For 16 crystals of space group P6/mmm, the volume per atom, elastic constant C44 and elastic constant C33 were calculated with PET-OMat-S using UPET 0.3.1. The results are tabulated below.

| crystal | volume per atom (Å³) | C44 (GPa) | C33 (GPa) |
|---|---|---|---|
| CaLi9Co2 | 17.68 | 5.8 | 30.54 |
| LaYGe4 | 22.98 | 23.3 | 88.56 |
| ThAg2 | 23.23 | 26.5 | 100.16 |
| ThNi2 | 18.25 | 16.1 | 115.70 |
| YMg3Si2 | 20.65 | 40.7 | 128.31 |
| NaAu2 | 19.72 | 9.3 | 148.29 |
| LuCu5 | 14.49 | 40.7 | 197.19 |
| CaHfCu10 | 14.39 | 41.1 | 198.71 |
| CeCo3Ag2 | 16.81 | 37.6 | 211.92 |
| LuCo3Ag2 | 15.99 | 42.4 | 229.63 |
| ThNi5 | 13.94 | 70.6 | 274.72 |
| CeYCo6B4 | 10.95 | 119.2 | 289.84 |
| YC2 | 10.13 | 167.2 | 297.77 |
| Mg2MoB6 | 9.26 | 88.6 | 305.36 |
| LaRh5 | 17.63 | 59.5 | 306.72 |
| PrRu3C2 | 13.04 | 100.5 | 486.66 |

Crystals with a higher elastic constant C44 mostly had a smaller volume per atom. ThAg2 and CaLi9Co2 were one exception. Although ThAg2 had the higher elastic constant C44 (26.5 GPa, against 5.8 GPa for CaLi9Co2), its volume per atom of 23.23 Å³ was larger than the 17.68 Å³ of CaLi9Co2.